Summary of formation energy and mean nearest-neighbour distance for crystals that contain silicon

Calculated values of formation energy and mean nearest-neighbour distance are given below for 8 crystals that contain silicon. All calculations used PBE and were run in GPAW 26.7.0.

| crystal | formation energy (eV/atom) | mean nearest-neighbour distance (Å) |
|---|---|---|
| Ta6AlSi (Pm-3) | -0.180 | 2.6495 |
| MgTa11Si8 (P4/m) | -0.520 | 2.5424 |
| CaZrRh6Si4 (P6/mmm) | -0.821 | 2.5418 |
| HfNb3Si4 (Pm) | -0.622 | 2.5311 |
| VSi2 (P6_422) | -0.475 | 2.4950 |
| MnNi2Si (Heusler) | -0.349 | 2.4687 |
| Si14GeC (P-42m) | 0.084 | 2.2419 |
| Hf5SiN8 (R-3m) | -1.297 | 2.0525 |

For mean nearest-neighbour distance, the extremes are Ta6AlSi at 2.6495 Å and Hf5SiN8 at 2.0525 Å, the former being the largest and the latter the smallest in the table. Comparing mean nearest-neighbour distance with formation energy across the table shows no obvious pattern.